Crystals that contain silicon: calculated formation energy and volume per atom

Here we compare 15 crystals that contain silicon in terms of their formation energy and volume per atom. The values were computed with PBEsol, using VASP. Unlike the other columns, the mean atomic mass is not calculated but read off from the formula.

| crystal | structure | formation energy (eV/atom) | volume per atom (Å³) | mean atomic mass (u) |
|---|---|---|---|---|
| Co4NiSi10 | I4/m | -0.5804 | 12.5 | 38.4 |
| CoSi2 | I4/mmm | -0.2241 | 11.7 | 38.4 |
| Zr5SiN8 | F-43m | -1.4792 | 12.5 | 42.6 |
| Ti3Ni3Si2B | P-62m | -0.4746 | 12.0 | 43.0 |
| SiSn2O4 | spinel | -1.6970 | 13.7 | 47.1 |
| ZrNbSi4 | C2/m | -0.6183 | 15.5 | 49.4 |
| Ti3TaSi4Ge4 | C2 | -0.5513 | 14.7 | 60.6 |
| ZrTiTaNiSi4 | Pm | -0.5739 | 15.1 | 61.4 |
| PtSi4 | Ccce | -0.2566 | 15.1 | 61.5 |
| CoNi4Pt3Si8 | Pm | -0.6499 | 13.0 | 69.0 |
| HfCo2Si2 | I4/mmm | -0.8397 | 13.0 | 70.5 |
| Zr3HfSi4 | Pmmn | -0.6155 | 17.5 | 70.6 |
| HfNbRu4Si4 | P4/mmm | -0.5879 | 14.9 | 78.8 |
| ZrHf3Si4 | Pc | -0.9328 | 16.8 | 92.4 |
| Ti2Pt2SiGe | Pmn2_1 | -0.9643 | 14.9 | 97.8 |

On the whole, the mean atomic mass is higher in crystals whose volume per atom is larger, although not in every case. The tendency breaks down for ZrNbSi4 and HfCo2Si2: ZrNbSi4 has the larger volume per atom of the two (15.5 Å³ against 13.0 Å³), yet its mean atomic mass (49.4 u) is lower than that of HfCo2Si2 (70.5 u).

The same kind of deviation appears for Zr3HfSi4 relative to Ti2Pt2SiGe. Here Zr3HfSi4 has the larger volume per atom, 17.5 Å³ against 14.9 Å³, and yet a mean atomic mass of 70.6 u, which is lower than the value of 97.8 u for Ti2Pt2SiGe. The volume per atom spans a range from 11.7 Å³ for CoSi2 to 17.5 Å³ for Zr3HfSi4. It is instructive to look at PtSi4 and Ti2Pt2SiGe. Their volume per atom hardly differs (15.1 Å³, 14.9 Å³), but the mean atomic mass of PtSi4 is 61.5 u and that of Ti2Pt2SiGe is 97.8 u.